## Band gaps in a set of crystals of three elements

This table holds calculated band gaps for 7 crystals of three elements. The method was LDA, run in SIESTA 5.4.2. The geometries come from an earlier relaxation with PBEsol. Bear in mind that the mean atomic mass is not a computed value. The formula fixes it.

| crystal | mean atomic mass (u) | band gap (eV) |
|---|---|---|
| TiSi3O8 (Cmmm) | 21.7 | 1.6 |
| YScN2 (C2/m) | 40.5 | 0.0 |
| Co2PF (R-3m) | 42.0 | 0.0 |
| NiMoSi4 (R-3m) | 44.5 | 0.0 |
| Y2InN3 (Immm) | 55.8 | 1.1 |
| GaInP2 (P3m1) | 61.6 | 0.6 |
| SiGe4Sn (C2) | 72.9 | 0.3 |

Knowing the band gap of a crystal here does not help to guess its mean atomic mass.